# Computed Young's modulus and volume per atom, crystals of space group Pm-3m

Included here are 8 crystals of space group Pm-3m, each with its Young's modulus and volume per atom. The calculations were carried out in GPAW at the PBE level.

| crystal | Young's modulus (GPa) | volume per atom (Å³) |
|---|---|---|
| CeB6 | 290.0 | 9.97 |
| SrB6 | 265.7 | 10.57 |
| Fe4C | 139.8 | 10.81 |
| Ge4TeS3 | 107.4 | 22.05 |
| Y4PTe3 | 84.1 | 27.63 |
| ScPb3Se4 | 58.2 | 27.90 |
| SrPb3Te4 | 52.8 | 35.99 |
| BaPb3Te4 | 48.2 | 37.73 |

Ordering the table by Young's modulus gives precisely the opposite order to that obtained by volume per atom.